### Density and band gap for a set of crystals of space group Fm-3m that contain chlorine

For 12 crystals of space group Fm-3m that contain chlorine, density and band gap were computed with the unnamed code at the PBEsol level and are collected below.

```
crystal     density (g/cm³)  band gap (eV)
Rb2SbCl6              3.246          0.000
K2WCl6                3.465          0.000
Cs2SnCl6              3.568          2.597
Cs2YCuCl6             3.884          2.564
Rb2WCl6               3.940          0.000
Cs2AlAgCl6            3.957          2.047
Cs2GePbCl6            3.971          1.194
Cs2AlCuCl6            3.972          0.636
Cs2WCl6               4.218          0.000
Cs2InCuCl6            4.233          0.000
LaCl3                 4.755          2.616
Tl2SnCl6              5.101          2.275
```

Within this table, band gap gives little indication of density. A mean band gap of 0.000 eV is found for the 3 crystals that contain tungsten. The remaining crystals average 1.548 eV.

Measured band gaps are usually larger than those obtained with PBEsol.